## Crystals of space group P6_3mc, calculated lattice parameter a and elastic constant C44

Listed below are 10 crystals of space group P6_3mc with their lattice parameter a and elastic constant C44, as computed with PBE in GPAW.

| crystal | a (Å) | C44 (GPa) |
|---|---|---|
| NaSnP | 3.922 | 10.6 |
| Ga2InSb3 | 4.473 | 19.8 |
| ZnHgS2 | 4.025 | 20.0 |
| CaGa2GeTe | 4.244 | 20.0 |
| ZnS | 3.847 | 28.3 |
| TaGaC2 | 3.439 | 41.8 |
| SiGe | 3.950 | 43.9 |
| MoSiC2 | 3.116 | 54.8 |
| WSiC2 | 3.112 | 58.8 |
| GeSiC2 | 3.182 | 139.1 |

Crystals with a larger lattice parameter a generally have a lower elastic constant C44. CaGa2GeTe departs from this tendency: its lattice parameter a is larger than that of NaSnP (4.244 Å against 3.922 Å), yet its elastic constant C44 is higher (20.0 GPa against 10.6 GPa).

In addition, SiGe has a larger lattice parameter a than ZnS (3.950 Å and 3.847 Å, respectively) but a higher elastic constant C44 (43.9 GPa and 28.3 GPa, respectively), which constitutes a further exception. For the 4 crystals that contain silicon, the elastic constant C44 averages 74.1 GPa. The remaining crystals average 23.4 GPa.